**Results for point defects in crystals that contain nitrogen: density of states near the Fermi level and substitution energy**

We calculated density of states near the Fermi level and substitution energy for 7 point defects in crystals that contain nitrogen. All values come from PBEsol calculations carried out in VASP 6.6.1.

| crystal | crystal structure | defect | DOS within 0.4 eV of the Fermi level (states/eV per atom) | substitution energy (eV) |
|---|---|---|---|---|
| Zr3CN | R-3 | Hf-doped, cell of 30 atoms | 0.59 | 0.0 |
| Nb2CN | P-3m1 | Ta-doped, +2% biaxial strain in the (0001) plane, cell of 36 atoms | 0.42 | 0.1 |
| Hf2Ti2CN3 | P4/mmm | Si-doped, cell of 32 atoms | 0.37 | 3.6 |
| WMo3N4 | P-3m1 | V-doped, cell of 32 atoms | 0.42 | -2.0 |
| TaNbCN | R-3m | W-doped, cell of 32 atoms | 0.33 | 1.9 |
| TiMo3N4 | P-6m2 | Mn-doped, cell of 32 atoms | 0.45 | 0.8 |
| HfTaCN | Cm | Mo-doped, cell of 24 atoms | 0.31 | 2.2 |

Among these crystals, Si-doped Hf2Ti2CN3 has the highest substitution energy, 3.6 eV, and V-doped WMo3N4 has the lowest, -2.0 eV. As a rule, though not without exceptions, the density of states near the Fermi level is lower for crystals whose substitution energy is higher. The comparison of Mn-doped TiMo3N4 with V-doped WMo3N4 runs against the tendency: the substitution energy of Mn-doped TiMo3N4 is higher (0.8 eV against -2.0 eV), whereas its density of states near the Fermi level is higher (0.45 states/eV per atom against 0.42 states/eV per atom). The defects are neutral, and their energies are for atoms exchanged with the pure elements.